### Density and volume per atom of crystals of space group P4/mmm

Below you'll find the density and volume per atom of 9 crystals of space group P4/mmm. Everything was calculated in SevenNet at the SevenNet-0 level. The mean atomic mass is fixed by the formula alone and isn't an output of the calculations.

| crystal | density (g/cm³) | volume per atom (Å³) | mean atomic mass (u) |
|---|---|---|---|
| Sc3AlN4 | 4.2 | 10.806 | 27.23 |
| Ba2LiGaO4 | 5.2 | 16.505 | 51.91 |
| Mg2ZnCdSe4 | 5.2 | 21.475 | 67.79 |
| Ag2IBr | 6.9 | 25.493 | 105.64 |
| Ba2Nb3PbO9 | 7.1 | 14.171 | 60.30 |
| Ba2GaAuO4 | 7.3 | 17.135 | 75.67 |
| FeNi2Mo | 9.4 | 11.931 | 67.30 |
| TaNb2Ru3 | 11.4 | 16.203 | 111.66 |
| Ti2Ta2NbIr5 | 15.9 | 15.796 | 151.16 |

The highest density in the table belongs to Ti2Ta2NbIr5, at 15.9 g/cm³, and the lowest to Sc3AlN4, at 4.2 g/cm³. Roughly speaking, crystals with a higher mean atomic mass tend to have a higher density too. One exception is Ag2IBr against FeNi2Mo: Ag2IBr has the higher mean atomic mass (105.64 u versus 67.30 u), but its density is lower, 6.9 g/cm³ versus 9.4 g/cm³. Why is Ag2IBr less dense than FeNi2Mo when its atoms are heavier? Each atom in Ag2IBr occupies 25.493 Å³, compared with 11.931 Å³ in FeNi2Mo, and that extra room outweighs the extra mass.